## Table: net spin moments per atom for crystals of space group R-3

We calculate net spin moments per atom for 12 crystals of space group R-3 with PBE, using CP2K, and list them below. The geometries are those relaxed beforehand with PBEsol. The calculations do not produce the mean atomic mass. The formula determines it.

```
crystal    mean atomic mass (u)  net moment per atom (μB)
CuGeO3                     36.8                     0.000
La2CrNiO6                  48.5                     0.000
MgMn4S6                    39.7                     0.036
Li8VO6                     13.5                     0.067
AlRuBi2O6                  64.2                     0.099
La2TiGaO6                  49.1                     0.100
La2TiInO6                  53.7                     0.100
Li2NbOsO6                  39.3                     0.216
MnMo6Se8                   84.2                     0.296
TiNiO3                     30.9                     0.400
TiCoO3                     31.0                     0.600
CoSnO3                     45.1                     0.601
```

Sorted by net spin moment per atom, the crystals show no clear pattern in mean atomic mass. Splitting the table gives a mean net spin moment per atom of 0.067 μB for the 3 crystals that contain lanthanum and 0.257 μB for the rest.